For 13 crystals of space group P3m1, the densities of states near the Fermi level given below were calculated at the PW91 level using Quantum ESPRESSO. Prior to these calculations, all structures were relaxed using PBEsol. The mean atomic mass column follows from the formulas and is not an outcome of the calculations.

```
crystal     DOS within 0.2 eV of the Fermi level (states/eV per atom)  mean atomic mass (u)
NbSiC2                                                          0.227                 36.25
Nb2CN                                                           0.701                 52.96
AlIn2AsN2                                                       0.251                 59.93
CaZn2SbAs                                                       0.033                 73.50
WMoN2                                                           0.646                 76.95
Ge2SnPb4C3                                                      0.410                112.88
GePb3C2                                                         0.218                119.71
Hg2AsCl                                                         0.280                127.89
InAuSb2                                                         0.522                138.83
Hg2AsI                                                          0.308                150.75
HgSiBi2                                                         0.515                161.66
HgGeBi2                                                         0.487                172.79
HgPbBi2                                                         0.336                206.44
```

Of all entries, the density of states near the Fermi level is highest for Nb2CN, at 0.701 states/eV per atom, and lowest for CaZn2SbAs, at 0.033 states/eV per atom. For these crystals, density of states near the Fermi level and mean atomic mass vary largely independently of one another. Averaged over the 4 crystals that contain arsenic, the density of states near the Fermi level is 0.218 states/eV per atom. For the remaining crystals the mean is 0.451 states/eV per atom.